We calculated minimum direct gap, volume per atom and effective electron mass for 6 crystals that contain vanadium. The method was PBEsol. The program was VASP. The results are listed below.

| crystal | structure | minimum direct gap (eV) | volume per atom (Å³) | electron mass (mₑ) |
|---|---|---|---|---|
| VAlS4 | I-4 | 1.0 | 22.2 | 0.779 |
| ScVO4 | Cmcm | 3.0 | 13.0 | 1.067 |
| LaYV2O8 | I-4m2 | 3.0 | 14.0 | 1.157 |
| LaLuV2O8 | I-4m2 | 2.9 | 13.7 | 1.171 |
| Rb2LiVS4 | Fddd | 1.5 | 27.0 | 1.575 |
| Cs2CaV4O12 | P4/mmm | 2.4 | 17.4 | 2.096 |

The volume per atom ranges from 13.0 Å³ for ScVO4 to 27.0 Å³ for Rb2LiVS4. A larger minimum direct gap tends to go with a smaller volume per atom. LaYV2O8 and LaLuV2O8 run against this tendency. The minimum direct gap of LaYV2O8 is larger, at 3.0 eV against 2.9 eV. Yet its volume per atom is larger, at 14.0 Å³ against 13.7 Å³.